This table contains density of states near the Fermi level and surface energy of 7 films with (111) faces that contain indium. The values come from PBEsol calculations run in VASP.

```json
[
  {"crystal": "InPt3(111)", "crystal structure": "Cu3Au type", "film": "9.2 Å", "DOS within 0.2 eV of the Fermi level (states/eV per atom)": 0.926, "surface energy (J/m²)": 1.543},
  {"crystal": "Sc3In(111)", "crystal structure": "Cu3Au type", "film": "7.7 Å", "DOS within 0.2 eV of the Fermi level (states/eV per atom)": 1.643, "surface energy (J/m²)": 1.275},
  {"crystal": "ScIn3(111)", "crystal structure": "Cu3Au type", "film": "5.1 Å", "DOS within 0.2 eV of the Fermi level (states/eV per atom)": 0.984, "surface energy (J/m²)": 0.839},
  {"crystal": "LaIn3(111)", "crystal structure": "Cu3Au type", "film": "10.8 Å", "DOS within 0.2 eV of the Fermi level (states/eV per atom)": 0.552, "surface energy (J/m²)": 0.839},
  {"crystal": "InAg3(111)", "crystal structure": "Cu3Au type", "film": "9.6 Å", "DOS within 0.2 eV of the Fermi level (states/eV per atom)": 0.391, "surface energy (J/m²)": 0.823},
  {"crystal": "In2Au(111)", "crystal structure": "antifluorite", "film": "7.5 Å", "DOS within 0.2 eV of the Fermi level (states/eV per atom)": 0.430, "surface energy (J/m²)": 0.655},
  {"crystal": "In(111)", "crystal structure": "bcc", "film": "10.7 Å", "DOS within 0.2 eV of the Fermi level (states/eV per atom)": 0.521, "surface energy (J/m²)": 0.476}
]
```

Crystals with a higher density of states near the Fermi level tend to have a higher surface energy as well. Compared with InAg3(111), In(111) has a higher density of states near the Fermi level (0.521 states/eV per atom against 0.391 states/eV per atom) but a lower surface energy (0.476 J/m² against 0.823 J/m²), contrary to the tendency. Of all entries, InPt3(111) shows the highest surface energy (1.543 J/m²) and In(111) the lowest (0.476 J/m²).